**Crystals that contain potassium: refractive index, mean nearest-neighbour distance and birefringence**

This table collects calculated refractive index, mean nearest-neighbour distance and birefringence for 13 crystals that contain potassium, obtained with PBEsol in the unnamed plane-wave code.

```
crystal             long-wavelength refractive index  mean nearest-neighbour distance (Å)  birefringence, extraordinary less ordinary index
KLuS2 (R-3m)                                    2.27                               2.7941                                             -0.32
K4Br3Cl (Im-3m)                                 1.70                               3.3684                                              0.00
K2Na3Br5 (I4/mmm)                               1.67                               2.9727                                             -0.01
RbK2Nb3O9 (P3m1)                                2.34                               2.0707                                             -0.10
KNbO3 (R-3)                                     1.96                               2.0554                                             -0.35
K2BrCl (P4/mmm)                                 1.58                               3.2044                                              0.00
K3NbO8 (I-42m)                                  1.68                               1.8254                                              0.00
K2TiF6 (P-3m1)                                  1.53                               2.0804                                             -0.02
K2AgSbCl6 (Fm-3m)                               2.17                               2.8344                                              0.00
CsK3I2Cl2 (I4/mmm)                              1.63                               3.3788                                              0.00
K2MgZnF6 (Fm-3m)                                1.50                               2.1650                                              0.00
K3NaTeSeO8 (P3m1)                               1.63                               1.9777                                              0.02
K2SiF6 (Fm-3m)                                  1.38                               1.9645                                              0.00
```

The mean nearest-neighbour distance does not follow the refractive index in any clear way for these crystals.

Whether all of these crystals can be made is not shown by the calculations, and some exist only on paper.